Calculated with LDA in GPAW 26.7.0, the work function and density of states near the Fermi level of 6 films with (001) faces that contain carbon are summarized in the following table. For the geometries, we relied on an earlier relaxation with r2SCAN.

```
crystal       crystal structure    film  work function (eV)  DOS within 0.2 eV of the Fermi level (states/eV per atom)
YC2(001)                 I4/mmm  15.4 Å                 4.7                                                      0.316
Ta2NbC3(001)               Cmcm   4.4 Å                 3.8                                                      0.350
ZrTa2C3(001)             I4/mmm  20.3 Å                 4.1                                                      0.355
TaC(001)              rock salt   8.9 Å                 3.9                                                      0.310
Hf2NbC3(001)             I4/mmm  20.4 Å                 3.9                                                      0.234
TiTa2C3(001)               Immm  14.0 Å                 4.3                                                      0.336
```

ZrTa2C3(001) shows the highest density of states near the Fermi level in the set, 0.355 states/eV per atom, and Hf2NbC3(001) the lowest, 0.234 states/eV per atom. No clear relation between work function and density of states near the Fermi level is apparent in this table.